**Calculated values of density of states near the Fermi level and formation energy for crystals that contain oxygen**

For 7 crystals that contain oxygen I calculated the density of states near the Fermi level and formation energy with PBEsol, running the calculations in VASP. The results are in the table that follows.

| crystal | structure | DOS within 0.2 eV of the Fermi level (states/eV per atom) | formation energy (eV/atom) |
|---|---|---|---|
| ZrRuPb2O6 | I4/m | 0.30 | −1.82 |
| TaPbSeO3 | Amm2 | 0.52 | −1.61 |
| La2PtSiO6 | R-3 | 0.77 | −2.50 |
| Zr2TiN2O | I4/mmm | 0.50 | −2.11 |
| Sr2HfNbO6 | I4/m | 0.24 | −3.21 |
| ZnHgO2 | I4_1/amd | 0.14 | −0.74 |
| NbSnPb2O6 | I4mm | 0.47 | −1.76 |

There is no clear tendency linking the formation energies and the densities of states near the Fermi level of these crystals. The density of states near the Fermi level ranges from 0.14 states/eV per atom for ZnHgO2 to 0.77 states/eV per atom for La2PtSiO6.